Calculated band gap and formation energy for crystals of space group Cm

We calculated band gap and formation energy for 9 crystals of space group Cm with RPBE in SIESTA, and the results are collected in the table below. The mean atomic mass in the table is not a calculated result. It follows directly from the formula.

| crystal | band gap (eV) | mean atomic mass (u) | formation energy (eV/atom) |
|---|---|---|---|
| Y2HfSiO7 | 4.9 | 45.13 | -3.264 |
| Lu2HfSiO7 | 4.6 | 60.77 | -3.214 |
| Hf2TiSnO8 | 2.9 | 54.30 | -2.739 |
| Zn2CdO3 | 0.5 | 48.53 | -1.260 |
| Ba3InCdSb4 | 0.0 | 125.14 | -0.820 |
| AlGa5N6 | 2.0 | 38.30 | -0.607 |
| AlGa5Sb5P | 0.0 | 84.61 | -0.196 |
| Ta3AlSi2C5 | 0.0 | 62.37 | 0.090 |
| Si2Ge4SnPb | 0.0 | 84.07 | 0.130 |

For band gap, the mean is 4.1 eV across the 3 crystals that contain hafnium and 0.4 eV across the others. In most cases a higher formation energy goes along with a smaller band gap. AlGa5N6 goes against this: its formation energy is higher than that of Zn2CdO3 (-0.607 eV/atom against -1.260 eV/atom), yet its band gap is larger (2.0 eV against 0.5 eV). RPBE usually underestimates band gaps compared with measurement.